## Calculated values: effective hole mass, volume per atom and band gap of crystals that contain calcium

Each of the 10 crystals that contain calcium below is given with its effective hole mass, volume per atom and band gap. These were calculated with PBEsol in VASP 6.6.1.

\begin{tabular}{lrrr}
\hline
crystal & hole mass (mₑ) & volume per atom (Å³) & band gap (eV) \\
\hline
Sr2Ca2As2O (Cmm2) & 0.34 & 24.55 & 1.114 \\
Ca2ZnO3 (P-3m1) & 0.88 & 12.16 & 3.070 \\
CaLa3As3S (P-6m2) & 0.32 & 32.26 & 0.519 \\
Ca4Bi2O (I4/mmm) & 0.18 & 25.80 & 0.730 \\
CaMg2P2 (P-3m1) & 0.33 & 21.15 & 1.262 \\
Ca5S4O (I4/mmm) & 0.52 & 20.87 & 2.019 \\
Ca3SbN (Pm-3m) & 0.14 & 22.27 & 0.314 \\
Ca2Mg4Bi3Sb (P3m1) & 0.14 & 29.06 & 0.638 \\
CaZrTiPbO6 (P4mm) & 0.81 & 13.03 & 1.971 \\
CaScTlN2 (R3m) & 1.94 & 15.59 & 1.835 \\
\hline
\end{tabular}

The band gap ranges from 0.314 eV for Ca3SbN to 3.070 eV for Ca2ZnO3. The effective hole mass and the band gap tend to go together. A larger effective hole mass usually comes with a larger band gap. One exception is CaScTlN2 against Ca5S4O. CaScTlN2 has the larger effective hole mass (1.94 mₑ against 0.52 mₑ), but its band gap is smaller: 1.835 eV against 2.019 eV. The 5 crystals that contain oxygen have a mean band gap of 1.781 eV. The rest average 0.914 eV. Measured band gaps are usually larger than those calculated with PBEsol.